# Formation energy, density and volume per atom across a set of crystals that contain sodium

We calculated the formation energy, density and volume per atom of 7 crystals that contain sodium with SevenNet-l3i5, running the calculations in SevenNet. The table gathers the results. One column needs no calculation at all: the mean atomic mass comes straight from the formula.

```
crystal        structure  formation energy (eV/atom)  mean atomic mass (u)  density (g/cm³)  volume per atom (Å³)
Na3N              P6/mmm                       0.231                    21              1.7                 20.66
NaS          zinc blende                      −0.213                    28              1.4                 32.95
RbNa3O12           I-42m                      −0.574                    22              2.5                 14.45
Na3AsSe4         P-42_1c                      −0.718                    57              3.6                 26.23
Na2InH4ClO4       P4/nmm                      −1.342                    22              2.7                 13.73
KNaF2               R-3m                      −2.737                    25              2.6                 16.24
Na3Li2F5          I4/mmm                      −2.806                    18              2.6                 11.41
```

For volume per atom, the table runs from 11.41 Å³ for Na3Li2F5 up to 32.95 Å³ for NaS. There is a tendency here, though not a strict law. A larger volume per atom generally goes with a higher mean atomic mass. The trend breaks for Na3N and RbNa3O12: Na3N has a larger volume per atom (20.66 Å³, against 14.45 Å³ for RbNa3O12), but the mean atomic mass of Na3N is lower, at 21 u against 22 u.